### Table of Debye temperature and shear modulus, crystals of space group C2/m

Below are 15 crystals of space group C2/m. For each, Debye temperature and shear modulus were calculated with PET-OMat-S, using UPET 0.3.1.

```
crystal     elastic Debye temperature (K)  shear modulus (GPa)
TiTa4NbC4                           474.9               133.28
Na4NiPdAs4                          217.5                14.12
Ta2W2Mo3                            335.1                95.53
Ga2Ni3Sn2                           298.5                41.42
Cd4Te2SeS                           207.1                22.23
VW2Si6                              596.6               149.61
Mg2MnB6                            1056.6               154.75
Co2NiS4                             416.9                46.92
YAlIn2N4                            516.3                87.49
K4NiPdAs4                           188.1                10.95
Co2NiPtGe8                          241.8                26.95
Zr4Hf3N7                            528.2               131.69
AlNi2Cu3O6                          473.8                54.37
TaNbW2                              269.6                67.08
TaIr5                               391.0               179.01
```

Crystals with a higher shear modulus mostly have a higher Debye temperature as well. TaIr5 does not follow this. Its shear modulus is higher than that of YAlIn2N4, 179.01 GPa against 87.49 GPa. Yet its Debye temperature is lower: 391.0 K against 516.3 K. Ta2W2Mo3 and AlNi2Cu3O6 form a further exception. Ta2W2Mo3 has the higher shear modulus (95.53 GPa, with 54.37 GPa for AlNi2Cu3O6). Its Debye temperature is nevertheless lower (335.1 K, with 473.8 K for AlNi2Cu3O6). The mean shear modulus is 32.45 GPa for the 6 crystals that contain nickel. It is 113.41 GPa for the rest.